This table holds calculated change in volume per atom and distance to the site's neighbours for 7 point defects in crystals that contain gallium. The method is HSEsol, the unnamed program.

```
crystal     crystal structure                      defect  change in volume (%)  mean distance to neighbours (Å)
Ga2Ag2TeS3                 C2  Pb-doped, cell of 32 atoms                  2.85                             2.72
GaN                  wurtzite  Ni-doped, cell of 36 atoms                 -0.21                             1.92
Ta2GaC               P6_3/mmc   W-doped, cell of 32 atoms                 -0.40                             2.13
Ga2Mo2C              P6_3/mmc                     6.25% V                 -0.76                             2.00
Ga4SnSb2Te              I-42m  Se-doped, cell of 32 atoms                 -1.27                             2.59
GaCuO2                 Pna2_1                      25% Al                 -1.68                             1.76
GaCuSe2                 I-42d   O-doped, cell of 40 atoms                 -1.82                             2.28
```

At 2.85 %, the change in volume per atom of Pb-doped Ga2Ag2TeS3 is the largest in the table. At -1.82 %, that of O-doped GaCuSe2 is the smallest. Sorting by distance to the site's neighbours leaves the change in volume per atom without any clear pattern.